## Work function and density of states near the Fermi level of films that contain carbon

The table below lists work function and density of states near the Fermi level for 10 films that contain carbon, all calculated with WC in GPAW. The crystal structures had been relaxed with PBE before these calculations.

| crystal | crystal structure | film | work function (eV) | DOS within 0.2 eV of the Fermi level (states/eV per atom) |
|---|---|---|---|---|
| ZrC(001) | rock salt | 9.4 Å | 4.01 | 0.2 |
| HfNbC2(010) | Pmmn | 6.9 Å | 3.66 | 0.3 |
| ZrTa2C3(10-10) | P-3m1 | 11.1 Å | 4.47 | 0.3 |
| TiC(110) | rock salt | 12.3 Å | 3.95 | 0.4 |
| TaC(001) | rock salt | 4.5 Å | 3.37 | 0.4 |
| Zr2SiC(010) | – | 8 Å, C at the surface | 2.96 | 0.4 |
| WSiC2(11-20) | R3m | 9.3 Å | 4.69 | 0.4 |
| HfC(110) | rock salt | 8.2 Å | 3.77 | 0.4 |
| TaNbC2(11-20) | P-6m2 | 7.4 Å | 4.15 | 0.5 |
| Zr2BC(10-10) | R-3m | 5.8 Å | 3.81 | 0.7 |

Comparing work function with density of states near the Fermi level across the table, I don't see a clear pattern. Take ZrC(001) and TiC(110): almost equal in work function, at 4.01 eV and 3.95 eV, but clearly apart in density of states near the Fermi level, at 0.2 states/eV per atom and 0.4 states/eV per atom.